Crystals that contain aluminium: density and band gap

The table covers 16 crystals that contain aluminium. Its columns give the density and band gap, as calculated with PBE+D3 in SIESTA 5.4.2. The column for mean atomic mass is taken from the formula of each crystal. It is not a calculated result.

```
crystal      structure  mean atomic mass (u)  density (g/cm³)  band gap (eV)
AlP           wurtzite                    29             2.31          1.967
Al3GaP4          P-43m                    34             2.74          1.625
Al4SbAsP2        P-42m                    46             3.22          0.581
Al2GaInP4          R3m                    45             3.40          1.272
Al4SbAs2P           Pm                    51             3.51          0.799
AlGa5P6             Cm                    47             3.72          1.407
AlGaIn2P4        P-42m                    56             3.99          1.221
Al2O3             Cmcm                    20             4.08          4.243
AlInAs2            R3m                    73             4.63          0.573
Al2GaSb2As5         Cm                    74             4.70          0.000
AlCuO2        P6_3/mmc                    31             5.06          1.888
AlAgTe2          I-42d                    98             5.26          1.318
InAlN2             R3m                    42             5.33          0.859
AlInO3        P6_3/mmc                    38             5.60          2.087
AlGaIn2N4           Pm                    48             5.89          0.816
LaAlO3            R-3c                    43             6.46          3.841
```

Most crystals with a larger band gap show a lower mean atomic mass. AlAgTe2 and Al4SbAsP2 are an exception. AlAgTe2 has the larger band gap (1.318 eV against 0.581 eV). Yet its mean atomic mass is higher, at 98 u against 46 u. The band gap of Al2O3 is 4.243 eV. This is the largest value in the table. The band gap of Al2GaSb2As5 is the smallest, at 0.000 eV. The band gaps from PBE+D3 are usually smaller than the measured ones.